## Volume per atom, formation energy and maximum atomic spin moment for crystals of three elements

The calculations covered 9 crystals of three elements. They were done in VASP with PBE. The table records the volume per atom, formation energy and maximum atomic spin moment for each.

```
crystal    structure  volume per atom (Å³)  formation energy (eV/atom)  max. spin moment of an atom (μB)
MnZnPd2         Pmmm                  14.7                       -0.39                              3.90
FeCu2Sn         Amm2                  14.4                        0.10                              2.37
SrFe3Sn6        Cmcm                  22.1                       -0.12                              1.70
Mg6Fe16P7      Fm-3m                  12.0                       -0.30                              1.39
Hf5NiSb3    P6_3/mcm                  20.2                       -0.52                              0.00
KGa2Ni4       I4/mcm                  15.4                       -0.08                              0.00
Sc2Ni5B4        Pbam                  10.3                       -0.36                              0.00
Nb4V2Ge5        Ibam                  15.9                       -0.43                              0.00
Y10Cd3Ni    P6_3/mmc                  28.2                       -0.26                              0.00
```

Volume per atom and maximum atomic spin moment showed no clear relation in this table. Y10Cd3Ni had the largest volume per atom in the table, 28.2 Å³. Sc2Ni5B4 had the smallest, 10.3 Å³.

Measured volumes are usually slightly smaller than those from PBE. Densities from PBE are accordingly slightly low.